### The maximum atomic spin moments of crystals of space group R-3m

We calculated the maximum atomic spin moments for 10 crystals of space group R-3m with PW91 in FLEUR MaX-R8.1, and the results are listed below. A different method, PBEsol, was used earlier to relax the crystal structures. The mean atomic mass in the table is not a result of the calculations. It follows directly from the chemical formula.

```json
[
  {"crystal": "NiO", "max. spin moment of an atom (μB)": 1.36, "mean atomic mass (u)": 37.3},
  {"crystal": "LiGa4Fe6", "max. spin moment of an atom (μB)": 2.00, "mean atomic mass (u)": 56.4},
  {"crystal": "LaMg2Ni9", "max. spin moment of an atom (μB)": 0.00, "mean atomic mass (u)": 59.6},
  {"crystal": "Al2Fe3Mo3", "max. spin moment of an atom (μB)": 1.95, "mean atomic mass (u)": 63.7},
  {"crystal": "Ga2Fe3Mo3", "max. spin moment of an atom (μB)": 1.98, "mean atomic mass (u)": 74.4},
  {"crystal": "FePd", "max. spin moment of an atom (μB)": 2.89, "mean atomic mass (u)": 81.1},
  {"crystal": "In2Fe3Mo3", "max. spin moment of an atom (μB)": 2.08, "mean atomic mass (u)": 85.6},
  {"crystal": "MnTe", "max. spin moment of an atom (μB)": 4.03, "mean atomic mass (u)": 91.3},
  {"crystal": "FeCo2Au4", "max. spin moment of an atom (μB)": 2.82, "mean atomic mass (u)": 137.4},
  {"crystal": "ErTlTe2", "max. spin moment of an atom (μB)": 2.54, "mean atomic mass (u)": 156.7}
]
```

- As a general tendency, the maximum atomic spin moment is larger where the mean atomic mass is higher.
- The trend is not followed by Al2Fe3Mo3 and LiGa4Fe6. The mean atomic mass of Al2Fe3Mo3 is higher (63.7 u, against 56.4 u for LiGa4Fe6), while the maximum atomic spin moment of Al2Fe3Mo3, at 1.95 μB, is smaller than the 2.00 μB of LiGa4Fe6.
- A further exception shows up when we compare ErTlTe2 with FePd. Even though ErTlTe2 has the higher mean atomic mass of the two (156.7 u versus 81.1 u), the maximum atomic spin moment of ErTlTe2 is smaller, with 2.54 μB while FePd reaches 2.89 μB.
- For Al2Fe3Mo3 1.95 μB, Ga2Fe3Mo3 1.98 μB, In2Fe3Mo3 2.08 μB, where one element moves down its group and the rest stays the same, the maximum atomic spin moment grows from each crystal to the next.